**Table of density, maximum zone-centre phonon frequency without LO shift and mean nearest-neighbour distance for a set of crystals of space group Cmmm that contain chlorine**

This table brings together the density, maximum zone-centre phonon frequency without LO shift and mean nearest-neighbour distance of 12 crystals of space group Cmmm that contain chlorine. The numbers come from calculations with PET-MAD-S 1.6 in UPET.

| crystal | density (g/cm³) | max. phonon at Γ, no LO shift (cm⁻¹) | mean nearest-neighbour distance (Å) |
|---|---|---|---|
| Tl4Br3Cl | 7.263 | 108 | 3.41 |
| In4Br3Cl | 5.000 | 112 | 3.37 |
| Mg2AlTlCl8 | 2.858 | 511 | 2.37 |
| CaBrCl | 2.773 | 235 | 2.79 |
| Na6ICl5 | 2.543 | 254 | 2.80 |
| Cs4Br3Cl | 4.283 | 114 | 3.67 |
| SrBrCl | 3.095 | 225 | 2.94 |
| InTl2Cl3 | 6.205 | 129 | 3.30 |
| K4Br3Cl | 2.946 | 158 | 3.38 |
| KAl2TlCl8 | 3.092 | 382 | 2.51 |
| PbBrCl | 4.945 | 220 | 2.94 |
| SnBrCl | 3.804 | 217 | 2.88 |

At the top of the range, the density of Tl4Br3Cl is highest, at 7.263 g/cm³. At the bottom sits Na6ICl5, with 2.543 g/cm³. On the whole, the maximum zone-centre phonon frequency without LO shift and the density run against each other: where the maximum zone-centre phonon frequency without LO shift is higher, the density tends to be lower. Not every crystal fits, though. Mg2AlTlCl8 has a maximum zone-centre phonon frequency without LO shift of 511 cm⁻¹ against 254 cm⁻¹ for Na6ICl5, but its density, at 2.858 g/cm³, is higher than the 2.543 g/cm³ of Na6ICl5. The same happens with SrBrCl and K4Br3Cl. Although SrBrCl has the higher maximum zone-centre phonon frequency without LO shift of the two (225 cm⁻¹ versus 158 cm⁻¹), its density is higher, with 3.095 g/cm³ for SrBrCl against 2.946 g/cm³ for K4Br3Cl.